### Table of longitudinal speed of sound, bulk modulus, density and volume per atom for crystals of space group Cm

Here you find 7 crystals of space group Cm with their longitudinal speed of sound, bulk modulus, density and volume per atom, each calculated with SevenNet-l3i5 in SevenNet.

```
crystal     longitudinal speed of sound (km/s)  bulk modulus (GPa)  density (g/cm³)  volume per atom (Å³)
Mg3ZnSe4                                 4.410               46.76             3.59                26.241
NaLiY2Te4                                2.942               23.45             4.86                30.701
AlGa5N6                                  7.449              176.12             5.50                11.556
AlIn3O6                                  5.125              120.28             6.07                12.789
HfGeN2O                                  4.904               88.13             6.11                16.039
Hf2TiNbO8                                5.973              174.08             6.42                13.483
MgCd2Hg3O6                               3.622               82.57             7.75                16.900
```

In general, a higher longitudinal speed of sound goes with a higher bulk modulus in this table. Mg3ZnSe4 and MgCd2Hg3O6 go against the tendency. The longitudinal speed of sound of Mg3ZnSe4 is higher (4.410 km/s, compared with 3.622 km/s), and still its bulk modulus is lower: 46.76 GPa compared with 82.57 GPa. The longitudinal speed of sound is highest for AlGa5N6, at 7.449 km/s, and lowest for NaLiY2Te4, at 2.942 km/s.